Volume per atom and density across crystals that contain zirconium

This table gives calculated volume per atom and density for 10 crystals that contain zirconium. The calculations used PBEsol and were run in SIESTA 5.4.2. The mean atomic mass is set by the formula alone, not by the calculations.

| crystal | volume per atom (Å³) | density (g/cm³) | mean atomic mass (u) |
|---|---|---|---|
| Zr2WSiO8 (R3m) | 26.1 | 2.8 | 43.5 |
| ZrTi2VSi4 (Pmmm) | 14.7 | 5.0 | 43.8 |
| ZrTiRuN3 (P3m1) | 10.2 | 7.6 | 47.0 |
| KLaZrSnO6 (I-4) | 13.6 | 5.9 | 48.4 |
| ZrTiSi2 (Pmc2_1) | 16.1 | 5.0 | 48.8 |
| Sr2ZrHfO6 (P4/mmm) | 13.9 | 6.5 | 54.1 |
| Zr3HfSi4 (Pmm2) | 17.6 | 6.7 | 70.6 |
| ZrTiGe (Cmcm) | 18.0 | 6.5 | 70.6 |
| ZrGe (NiAs type) | 20.9 | 6.5 | 81.9 |
| ZrAgGe2 (P4/nmm) | 17.7 | 8.1 | 86.1 |

Of all entries, ZrAgGe2 has the highest density (8.1 g/cm³) and Zr2WSiO8 the lowest density (2.8 g/cm³). As a rule, a higher mean atomic mass comes with a higher density here, with some exceptions. Sr2ZrHfO6 and ZrTiRuN3 run the other way. The mean atomic mass of Sr2ZrHfO6, at 54.1 u, is higher than the 47.0 u of ZrTiRuN3, yet the density of Sr2ZrHfO6 is lower, at 6.5 g/cm³ against 7.6 g/cm³. With a volume per atom of 13.9 Å³ against 10.2 Å³, Sr2ZrHfO6 is less dense than ZrTiRuN3. That is enough to make up for its heavier atoms. In the table, 4 crystals contain silicon. Their mean density is 4.9 g/cm³, compared with 6.8 g/cm³ for the rest. Zr2WSiO8 and ZrTi2VSi4 have nearly the same mean atomic mass (43.5 u and 43.8 u) but clearly different density (2.8 g/cm³ and 5.0 g/cm³).